## Table of Young's modulus, volume per atom and Poisson's ratio for crystals that contain zinc

For 14 crystals that contain zinc, we calculated the Young's modulus, volume per atom and Poisson's ratio with MACE-MPA-0+D3(BJ) in MACE, and the results are collected below.

```
crystal             Young's modulus (GPa)  volume per atom (Å³)  Poisson's ratio
Sc2Zn2CdO6 (R3m)                     96.0                13.024           0.3784
ZnHgSe2 (R3m)                        41.9                26.009           0.3687
Mg3Zn4CdO8 (P3m1)                    98.6                12.492           0.3686
ScZn3InO6 (R3m)                     121.4                12.733           0.3540
ZnCdSiO4 (Pmma)                     151.2                11.216           0.3431
Zn2TeSe (P3m1)                       54.0                25.578           0.3345
ZnO (rock salt)                     195.8                 9.952           0.3331
Mg3ZnSiGeO8 (P3m1)                  116.2                10.881           0.3305
Zn4Te3Se (Pm)                        54.3                27.053           0.3283
Rb2ZnNiCl6 (P-3m1)                   20.8                25.256           0.3264
MgZn6O7 (C2/m)                      200.7                 9.875           0.3221
ZnIn6SiN8 (Pm)                      125.9                14.626           0.3186
ZnSnTe2 (R3m)                        33.9                31.591           0.2994
Na2ZnSnO4 (P-1)                     150.3                11.582           0.2549
```

On the whole, crystals with a larger volume per atom have a lower Young's modulus, though the trend is not strict. This does not hold for Zn4Te3Se and Rb2ZnNiCl6. The volume per atom of Zn4Te3Se is larger (27.053 Å³ against 25.256 Å³), but its Young's modulus of 54.3 GPa is higher than the 20.8 GPa of Rb2ZnNiCl6. Likewise, ZnIn6SiN8 and Mg3Zn4CdO8 do not follow the trend. The volume per atom of ZnIn6SiN8 is larger, at 14.626 Å³ against 12.492 Å³ for Mg3Zn4CdO8, yet the Young's modulus of ZnIn6SiN8, 125.9 GPa, is higher than that of Mg3Zn4CdO8, 98.6 GPa.